Crystals of four elements: minimum direct gap and effective hole mass

Here are 9 crystals of four elements. For each I give the minimum direct gap and effective hole mass as I calculated them at the r2SCAN+rVV10 level with VASP 6.6.1. The atomic positions and cells were taken from a prior rVV10 relaxation.

| crystal | structure | minimum direct gap (eV) | hole mass (mₑ) |
|---|---|---|---|
| Ge4TeSe2S | Pm | 0.914 | 0.434 |
| ScBiSb2Te6 | Cm | 0.730 | 0.668 |
| InGeSb3S7 | P3m1 | 0.707 | 0.693 |
| GeBiSb3S7 | P3m1 | 0.604 | 0.383 |
| GeBiSbTe4 | R-3m | 0.555 | 0.082 |
| GeSb2Te2Se2 | R3m | 0.472 | 0.239 |
| ScGe2SbTe5 | P3m1 | 0.420 | 0.119 |
| GeBi3SbSe7 | P3m1 | 0.417 | 0.173 |
| GeBiSb3Te7 | P3m1 | 0.364 | 0.058 |

The spread in minimum direct gap is set by Ge4TeSe2S, at 0.914 eV, and GeBiSb3Te7, at 0.364 eV. There is a loose tendency for crystals with a larger effective hole mass to have a larger minimum direct gap too. An exception I noticed is InGeSb3S7: its effective hole mass of 0.693 mₑ is above the 0.434 mₑ of Ge4TeSe2S, but its minimum direct gap, 0.707 eV, is smaller than the 0.914 eV I get for Ge4TeSe2S. Among the 3 crystals that contain sulfur, the mean minimum direct gap is 0.742 eV, compared with 0.493 eV for the remaining ones.